## Comparing crystals of space group P-43m that contain antimony by Young's modulus and formation energy

For 6 crystals of space group P-43m that contain antimony, we calculated the Young's modulus and formation energy with PBE, using GPAW 26.7.0, and gathered the results in the table.

```
crystal   Young's modulus (GPa)  formation energy (eV/atom)
In4Sb3As                     51                       -0.15
In4SbAs3                     59                       -0.21
AlGa3Sb4                     72                       -0.17
Al3GaSb4                     73                       -0.17
Al4Sb3As                     78                       -0.23
Al4SbAs3                     91                       -0.38
```

- Of all the crystals here, In4Sb3As has the highest formation energy (-0.15 eV/atom) and Al4SbAs3 the lowest (-0.38 eV/atom).
- Here Young's modulus and formation energy pull in opposite directions. Where the Young's modulus is higher, the formation energy is usually lower.
- Compare Al3GaSb4 with In4SbAs3. Al3GaSb4 has a higher Young's modulus, 73 GPa against 59 GPa, and still its formation energy, at -0.17 eV/atom, is higher than that of In4SbAs3, at -0.21 eV/atom.